For 12 crystals that contain silicon, the mean nearest-neighbour distance and density were calculated with CHGNet 0.3.0 using the chgnet package. The results are given below. No calculation is involved in the mean atomic mass, which is determined by the formula.

```
crystal	mean nearest-neighbour distance (Å)	density (g/cm³)	mean atomic mass (u)
Si7Sn (Amm2)	2.4003	2.95	39
HfSiO4 (F-43m)	1.6822	3.21	45
SiSn (P3m1)	2.5619	4.40	73
Si3SnO8 (P2/m)	1.8246	5.06	28
SiGeO4 (Pmn2_1)	1.8288	5.13	27
CeSi (Pnma)	2.7592	6.09	84
ZrHfTi2Si4Ge4 (C2)	2.6785	6.44	64
WSi2GeO8 (Pm)	1.8515	6.47	37
PrAg2Si2 (I4/mmm)	2.6341	6.97	83
Co3RuSi4 (R3)	2.3300	7.08	49
SmPtSi3 (I4mm)	2.5567	8.04	86
RuSi (P2_13)	2.3997	8.17	65
```

At 2.7592 Å, the mean nearest-neighbour distance of CeSi is the largest in the set. That of HfSiO4, 1.6822 Å, is the smallest. Where the mean nearest-neighbour distance is larger, the mean atomic mass is usually higher as well. The tendency does not hold for ZrHfTi2Si4Ge4 and SmPtSi3. Although ZrHfTi2Si4Ge4 has the larger mean nearest-neighbour distance, 2.6785 Å compared with 2.5567 Å, its mean atomic mass of 64 u is lower than the 86 u of SmPtSi3. The tendency also fails for Si7Sn relative to Co3RuSi4. With a larger mean nearest-neighbour distance of 2.4003 Å compared with 2.3300 Å, Si7Sn nevertheless shows a lower mean atomic mass, 39 u against 49 u. Si7Sn and RuSi have nearly the same mean nearest-neighbour distance (2.4003 Å and 2.3997 Å), but their mean atomic mass differs clearly: 39 u against 65 u.